Degree of spin polarisation near the Fermi level and Fermi velocity for a set of crystals that contain iron

Calculations with LDA, carried out in SIESTA, give the degree of spin polarisation near the Fermi level and Fermi velocity of the 6 crystals that contain iron listed below. All calculations start from structures relaxed earlier with PBE.

| crystal | structure | degree of spin polarisation (%) | mean Fermi velocity (×10⁵ m/s) |
|---|---|---|---|
| Fe2PdIr | P4/mmm | 4.0 | 3.0 |
| FePt3 | C2/m | 27.3 | 3.3 |
| FeNiPt2 | P4/mmm | 37.7 | 3.2 |
| Fe2NiPt | Cmmm | 47.3 | 4.1 |
| FeCo3 | Cu3Au type | 54.7 | 3.0 |
| Fe2CoPd | P4/mmm | 61.0 | 3.2 |

Within this set, the degree of spin polarisation near the Fermi level and the Fermi velocity do not follow each other in any clear way. At one end of the range lies Fe2CoPd, with a degree of spin polarisation near the Fermi level of 61.0 %. At the other lies Fe2PdIr, with 4.0 %.